This section records the surface energy, minimum direct gap and mean nearest-neighbour distance calculated for 12 films that contain silver. All values came from r2SCAN calculations carried out in VASP.

| crystal | crystal structure | film | surface energy (J/m²) | minimum direct gap (eV) | mean nearest-neighbour distance (Å) |
|---|---|---|---|---|---|
| AlAgO2(010) | Pna2_1 | 10.3 Å | 1.58 | 1.4 | 1.874 |
| Zn2AgBO4(100) | I-42m | 9.5 Å | 1.51 | 1.1 | 1.703 |
| GaAgO2(11-20) | R-3m | 7.5 Å | 1.15 | 1.1 | 1.953 |
| SrAgSF(100) | P4/nmm | 4.0 Å | 0.69 | 1.6 | 2.458 |
| Ag2O(111) | Pn-3m | 8.3 Å | 0.66 | 0.7 | 2.063 |
| Ag2SO4(010) | Fddd | 5.7 Å | 0.36 | 1.9 | 1.729 |
| AgReO4(001) | I4_1/a | 8.5 Å | 0.28 | 2.3 | 1.874 |
| AgInTe2(110) | I-42d | 4.5 Å | 0.26 | 2.0 | 2.722 |
| ZnInAgTe3(010) | Cm | 4.5 Å | 0.24 | 1.8 | 2.635 |
| InAgSe2(11-20) | P3m1 | 6.4 Å | 0.23 | 1.3 | 2.551 |
| AgCl(001) | rock salt | 5.4 Å | 0.21 | 2.7 | 2.710 |
| CsAgCl2(001) | Cmcm | 8.3 Å | 0.18 | 3.3 | 2.791 |

The table showed a tendency for the surface energy to be lower in crystals where the mean nearest-neighbour distance was larger. Compared with Ag2SO4(010), GaAgO2(11-20) had a larger mean nearest-neighbour distance, 1.953 Å against 1.729 Å, and yet a higher surface energy, 1.15 J/m² against 0.36 J/m², contrary to the tendency. For the 6 crystals in the table that contain oxygen, the surface energy averaged 0.92 J/m². The remaining crystals averaged 0.30 J/m². For Zn2AgBO4(100) and Ag2SO4(010), the mean nearest-neighbour distance was close (1.703 Å and 1.729 Å), whereas the surface energy was not: 1.51 J/m² for Zn2AgBO4(100) and 0.36 J/m² for Ag2SO4(010).